**Calculated band gaps for crystals that contain indium**

Listed below are 8 crystals that contain indium together with their band gaps, as obtained from calculations with r2SCAN in VASP. The geometries were not optimized with the present method. They had been relaxed with PBEsol in advance. The mean atomic mass is obtained from the formula of each compound and is therefore not an outcome of the calculations.

```
crystal      structure  band gap (eV)  mean atomic mass (u)
YAl3In2N6           Cm            2.0                    40
Ga2InN3         I4/mmm            0.8                    49
In2AsP           P-4m2            0.6                    84
AlGaInN3          P4mm            0.2                    42
In3Au3Sb2N2       P4mm            0.0                   121
InTlN2              Cm            0.0                    87
In2PN             P3m1            0.0                    69
In2NiAu           P2/m            0.0                   121
```

Ordering the crystals by mean atomic mass shows that the band gap mostly runs the other way. Those with a higher mean atomic mass usually have a smaller band gap. The trend does not hold for all pairs. The mean atomic mass of Ga2InN3 is higher than that of AlGaInN3 (49 u against 42 u), but its band gap is larger (0.8 eV against 0.2 eV).